Here we compare 11 point defects in crystals that contain phosphorus by their maximum gap near the Fermi level and defect formation energy. Every value comes from a PBE calculation in VASP 6.6.1.

\begin{tabular}{lrrrr}
\hline
crystal & crystal structure & defect & max. gap near the Fermi level (eV) & defect formation energy (eV) \\
\hline
Al2In3P5 & R3m & O interstitial, cell of 31 atoms & 1.21 & -2.3 \\
Al6Sb2AsP3 & C2 & P-on-Sb antisite, cell of 36 atoms & 0.94 & -1.1 \\
Al5As3P2 & R3m & As-on-P antisite (site 1 of 2), cell of 40 atoms & 1.35 & 0.3 \\
AgBiP2Se6 & – & Bi-on-Se antisite (3-fold site), sheet, cell of 30 atoms & 0.83 & 1.1 \\
Al4As3P & Amm2 & Cu interstitial, cell of 33 atoms & 1.21 & 1.8 \\
GaP & wurtzite & P vacancy, cell of 35 atoms & 0.69 & 2.5 \\
BP & – & B-on-P antisite, sheet, cell of 32 atoms & 0.65 & 2.6 \\
Al2In2As3P & Fmm2 & As vacancy (site 2 of 2), cell of 39 atoms & 0.65 & 3.0 \\
GaInAsP & C222 & In vacancy, −2.4\% biaxial strain in the (110) plane, cell of 31 atoms & 0.29 & 3.0 \\
Ga4As3P & I-42m & As vacancy (site 2 of 2), cell of 31 atoms & 0.49 & 3.0 \\
AlP & Imm2 & P-on-Al antisite, +0.8\% biaxial strain in the (110) plane, cell of 32 atoms & 0.82 & 4.3 \\
\hline
\end{tabular}

Between the In vacancy in GaInAsP, at 0.29 eV, and the As-on-P antisite in Al5As3P2, at 1.35 eV, lie the maximum gaps near the Fermi level of all the other crystals. The table shows an opposing tendency: a larger maximum gap near the Fermi level usually goes with a lower defect formation energy.

The trend does not hold for the P-on-Al antisite in AlP and the B-on-P antisite in BP. The maximum gap near the Fermi level of the P-on-Al antisite in AlP (0.82 eV) exceeds that of the B-on-P antisite in BP (0.65 eV), while the defect formation energy of the P-on-Al antisite in AlP (4.3 eV) is higher than the 2.6 eV of the B-on-P antisite in BP. On average, the maximum gap near the Fermi level comes to 0.49 eV for the 3 crystals that contain gallium and to 0.96 eV for the rest. With a maximum gap near the Fermi level of 0.83 eV against 0.82 eV, the Bi-on-Se antisite in AgBiP2Se6 and the P-on-Al antisite in AlP look alike, yet their defect formation energies differ clearly: 1.1 eV for the Bi-on-Se antisite in AgBiP2Se6, 4.3 eV for the P-on-Al antisite in AlP. All defects here carry no charge, and their energies assume that atoms are exchanged with the pure elements.